Crystals that contain gallium, computed density and mean nearest-neighbour distance

The table lists density and mean nearest-neighbour distance for 11 crystals that contain gallium, calculated with PBE in SIESTA. The mean atomic mass column comes from the chemical formula, not from the calculations.

| crystal | density (g/cm³) | mean atomic mass (u) | mean nearest-neighbour distance (Å) |
|---|---|---|---|
| Ga2NiPt (P4/mmm) | 11.6 | 98.30 | 2.60 |
| GaPb (R-3m) | 8.5 | 138.46 | 3.27 |
| GaInCdO4 (Imma) | 6.4 | 51.56 | 2.10 |
| GaIn2N3 (Cmc2_1) | 6.4 | 56.90 | 2.09 |
| GaInN2 (P-4m2) | 6.3 | 53.14 | 2.05 |
| AlGaInN3 (I4mm) | 6.1 | 42.26 | 2.03 |
| ScAlGaInN4 (Pm) | 4.9 | 39.06 | 1.98 |
| ScGa2N3 (Cm) | 4.9 | 37.74 | 2.00 |
| AlGaIn2Se3S3 (P1) | 4.8 | 65.94 | 2.50 |
| AlGaAsN (Pmm2) | 4.6 | 46.41 | 2.13 |
| TiAl2GaSb4 (P-4m2) | 4.4 | 82.32 | 2.72 |

Mean atomic mass and mean nearest-neighbour distance tend to rise together: where mean atomic mass is higher, mean nearest-neighbour distance is usually larger. The tendency does not hold for GaIn2N3 and AlGaAsN. Despite a higher mean atomic mass (56.90 u against 46.41 u), GaIn2N3 has a smaller mean nearest-neighbour distance, 2.09 Å against 2.13 Å. Mean nearest-neighbour distance is largest for GaPb, at 3.27 Å, and smallest for ScAlGaInN4, at 1.98 Å. Volumes calculated with PBE are usually a little larger than measured ones, so densities end up a little too low.